Table of density and lattice parameter a for crystals of space group Pmm2

This table holds 6 crystals of space group Pmm2. Its columns give the density and lattice parameter a. All values came from r2SCAN+rVV10+SOC calculations in the unnamed plane-wave code.

| crystal | density (g/cm³) | a (Å) |
|---|---|---|
| InAu3 | 16.1 | 3.4120 |
| NiPdSi2 | 7.2 | 3.1824 |
| NiIrSi2 | 10.3 | 2.9023 |
| CuAu3 | 17.1 | 2.8897 |
| Au3Pd | 17.6 | 2.8650 |
| AgAu3 | 17.0 | 2.8457 |

The largest lattice parameter a belonged to InAu3. It came to 3.4120 Å. The smallest belonged to AgAu3, at 2.8457 Å. We saw a tendency in the table. Where the lattice parameter a was larger, the density was mostly lower. An exception appeared with InAu3. Its lattice parameter a of 3.4120 Å exceeded the 3.1824 Å of NiPdSi2. Its density of 16.1 g/cm³ was nonetheless higher than that of NiPdSi2, which was 7.2 g/cm³. By lattice parameter a, NiIrSi2 and CuAu3 were almost twins, with 2.9023 Å and 2.8897 Å. By density they were not, with 10.3 g/cm³ and 17.1 g/cm³.